This page gathers formation energies for 10 crystals that contain tantalum. None of these numbers are measured. They come from PBE calculations run in SIESTA 5.4.2. The mean atomic mass does not come out of the calculations but follows from the chemical formula.

| crystal | structure | formation energy (eV/atom) | mean atomic mass (u) |
|---|---|---|---|
| Ba4TaNbAl2O12 | I4/mmm | -3.1180 | 53.5 |
| TaAlO4 | P-1 | -2.9489 | 45.3 |
| TaWO4 | Cmmm | -2.2297 | 71.5 |
| Zr3Hf2TaN6 | P3m1 | -1.7846 | 74.6 |
| Ta2NbN3 | Pmc2_1 | -1.4028 | 82.8 |
| TaNbN2 | Ama2 | -1.3644 | 75.5 |
| TaVN2 | Imm2 | -1.3564 | 65.0 |
| Ta2NbP3 | P-6m2 | -0.9818 | 91.3 |
| Ta2AsP | Imm2 | -0.7050 | 116.9 |
| TaNbW12 | Cmmm | -0.0443 | 177.1 |

On the whole, a higher formation energy goes with a higher mean atomic mass in this table. Expect some exceptions. Not every pair follows this. For TaVN2 the formation energy is -1.3564 eV/atom and the mean atomic mass is 65.0 u. For Zr3Hf2TaN6 they are -1.7846 eV/atom and 74.6 u. So the higher formation energy here comes with the lower mean atomic mass.